### Elastic constant C13, elastic constant C33 and elastic constant C44 for a set of crystals of four elements

For 13 crystals of four elements, the table gives elastic constant C13, elastic constant C33 and elastic constant C44. The values come from HISS calculations that I run in the unnamed code.

<table>
<tr><th>crystal</th><th>C13 (GPa)</th><th>C33 (GPa)</th><th>C44 (GPa)</th></tr>
<tr><td>HfZn2SiO6 (R3)</td><td>152.5</td><td>299.94</td><td>121</td></tr>
<tr><td>HfTa2SiC4 (P3m1)</td><td>145.7</td><td>291.06</td><td>63</td></tr>
<tr><td>ZrTa2SiC4 (P3m1)</td><td>143.8</td><td>281.34</td><td>56</td></tr>
<tr><td>Sr2NiCuP2 (P-6m2)</td><td>36.4</td><td>126.84</td><td>43</td></tr>
<tr><td>Sr2NiCuAs2 (P-6m2)</td><td>30.4</td><td>105.94</td><td>37</td></tr>
<tr><td>Sr2NiCuSb2 (P-6m2)</td><td>24.9</td><td>81.16</td><td>30</td></tr>
<tr><td>MgCu2SiSe4 (I-42m)</td><td>51.9</td><td>81.09</td><td>37</td></tr>
<tr><td>Zn2AlAuTe4 (I-42m)</td><td>44.3</td><td>76.62</td><td>34</td></tr>
<tr><td>MgAg2SiSe4 (I-42m)</td><td>45.2</td><td>70.05</td><td>22</td></tr>
<tr><td>Zn2AlAgTe4 (I-42m)</td><td>40.9</td><td>69.91</td><td>31</td></tr>
<tr><td>Mg2AlAgSe4 (I-42m)</td><td>47.0</td><td>66.08</td><td>27</td></tr>
<tr><td>Mg2GaAgTe4 (I-42m)</td><td>35.6</td><td>55.09</td><td>21</td></tr>
<tr><td>NaZn2AlTe4 (I-42m)</td><td>34.6</td><td>52.07</td><td>19</td></tr>
</table>

The elastic constant C44 ranges from 19 GPa for NaZn2AlTe4 up to 121 GPa for HfZn2SiO6. I see a tendency for the elastic constant C33 to be higher in crystals whose elastic constant C44 is higher. Zn2AlAuTe4 and Sr2NiCuSb2 go against this: Zn2AlAuTe4 has the higher elastic constant C44 (34 GPa against 30 GPa), yet its elastic constant C33 is lower, 76.62 GPa against 81.16 GPa. The mean elastic constant C44 is 60 GPa among the crystals that contain silicon (there are 5) and 30 GPa among the others. Take Sr2NiCuP2 43 GPa, Sr2NiCuAs2 37 GPa, Sr2NiCuSb2 30 GPa: one element moves down its group, and each step lowers the elastic constant C44.